GFN1-xTB calculations in tblite 0.8.0 supply the mean nearest-neighbour distance and in-plane Young's modulus for the 10 sheets that contain tungsten of this table.

```json
[
  {"crystal": "WSe2", "mean nearest-neighbour distance (Å)": 2.52, "in-plane Young's modulus (N/m)": 106.7},
  {"crystal": "WMoSeS3", "mean nearest-neighbour distance (Å)": 2.44, "in-plane Young's modulus (N/m)": 94.3},
  {"crystal": "NbWSe4", "mean nearest-neighbour distance (Å)": 2.51, "in-plane Young's modulus (N/m)": 58.3},
  {"crystal": "WMoS4", "mean nearest-neighbour distance (Å)": 2.42, "in-plane Young's modulus (N/m)": 95.4},
  {"crystal": "ZrWSe4", "mean nearest-neighbour distance (Å)": 2.58, "in-plane Young's modulus (N/m)": 56.2},
  {"crystal": "W2Se3S", "mean nearest-neighbour distance (Å)": 2.47, "in-plane Young's modulus (N/m)": 108.6},
  {"crystal": "WMoSe4", "mean nearest-neighbour distance (Å)": 2.53, "in-plane Young's modulus (N/m)": 90.1},
  {"crystal": "W2SeS3", "mean nearest-neighbour distance (Å)": 2.43, "in-plane Young's modulus (N/m)": 111.7},
  {"crystal": "ZrW2MoSe8", "mean nearest-neighbour distance (Å)": 2.56, "in-plane Young's modulus (N/m)": 66.5},
  {"crystal": "WS2", "mean nearest-neighbour distance (Å)": 2.42, "in-plane Young's modulus (N/m)": 112.7}
]
```

WS2 has the highest in-plane Young's modulus in the table (112.7 N/m). The lowest belongs to ZrWSe4 (56.2 N/m). Crystals with a higher in-plane Young's modulus tend to have a smaller mean nearest-neighbour distance, though not in every case. WSe2 runs against this: its in-plane Young's modulus is higher than that of WMoSeS3 (106.7 N/m against 94.3 N/m), yet its mean nearest-neighbour distance is larger (2.52 Å against 2.44 Å). For the 5 crystals that contain sulfur, the mean in-plane Young's modulus comes to 104.5 N/m. For the others it comes to 75.6 N/m.